Maximum zone-centre phonon frequency without LO shift, minimum direct gap and density across crystals of space group P-43m

The table lists 7 crystals of space group P-43m with their maximum zone-centre phonon frequency without LO shift, minimum direct gap and density. I calculated all values with PBEsol in the unnamed code.

```json
[
  {"crystal": "AlIn3P4", "max. phonon at Γ, no LO shift (cm⁻¹)": 393.48, "minimum direct gap (eV)": 1.2, "density (g/cm³)": 4.3},
  {"crystal": "Li4SO", "max. phonon at Γ, no LO shift (cm⁻¹)": 712.91, "minimum direct gap (eV)": 2.9, "density (g/cm³)": 1.2},
  {"crystal": "Cu4SeO", "max. phonon at Γ, no LO shift (cm⁻¹)": 601.80, "minimum direct gap (eV)": 1.1, "density (g/cm³)": 5.7},
  {"crystal": "AlIn3N4", "max. phonon at Γ, no LO shift (cm⁻¹)": 630.65, "minimum direct gap (eV)": 0.5, "density (g/cm³)": 6.3},
  {"crystal": "Na3VTe4", "max. phonon at Γ, no LO shift (cm⁻¹)": 307.75, "minimum direct gap (eV)": 1.1, "density (g/cm³)": 2.5},
  {"crystal": "Mg3HgTe4", "max. phonon at Γ, no LO shift (cm⁻¹)": 263.46, "minimum direct gap (eV)": 1.2, "density (g/cm³)": 4.8},
  {"crystal": "Ag4SO", "max. phonon at Γ, no LO shift (cm⁻¹)": 513.81, "minimum direct gap (eV)": 0.8, "density (g/cm³)": 6.4}
]
```

The minimum direct gap is largest for Li4SO and smallest for AlIn3N4, at 2.9 eV and 0.5 eV respectively. As a rule, the density is lower where the minimum direct gap is larger, with some exceptions. I note an exception in Mg3HgTe4 and Na3VTe4. The minimum direct gap is 1.2 eV for Mg3HgTe4 and 1.1 eV for Na3VTe4, and the density is 4.8 g/cm³ and 2.5 g/cm³, so the density of Mg3HgTe4 is higher.